The minimum direct gap, electron affinity and ionisation energy given here for 9 films that contain oxygen are calculated values, obtained with PBE+U in SIESTA. Relaxation of the crystal structures had been carried out with PBE before these calculations.

```
crystal         crystal structure    film  minimum direct gap (eV)  electron affinity (eV)  ionisation energy (eV)
TiGe2O6(001)                   C2   5.9 Å                    2.924                   4.818                     7.7
MgTiO3(100)                  C2/m  12.7 Å                    3.804                   3.689                     7.3
ZrTiO4(100)                Pmn2_1   5.9 Å                    4.119                   3.150                     7.3
TiZnO3(010)                Pna2_1   5.1 Å                    3.214                   3.232                     6.4
Mg2Ti3O8(100)                C2/m   9.7 Å                    3.516                   2.521                     6.0
Sr2HfTiO6(100)               I4/m  11.3 Å                    3.206                   2.622                     5.8
SrTiO3(100)                I4/mcm   8.3 Å                    2.748                   3.045                     5.8
NaCuO2(100)                  C2/m   8.6 Å                    0.987                   5.058                     5.7
HfTiO4(100)                  C2/m  12.2 Å                    2.465                   2.955                     5.4
```

- Values of minimum direct gap extend from 0.987 eV, calculated for NaCuO2(100), up to 4.119 eV, calculated for ZrTiO4(100).
- In most cases, the minimum direct gap is larger where the ionisation energy is higher.
- An exception is formed by TiGe2O6(001) and Mg2Ti3O8(100): TiGe2O6(001) has the higher ionisation energy (7.7 eV against 6.0 eV), yet its minimum direct gap is smaller (2.924 eV against 3.516 eV).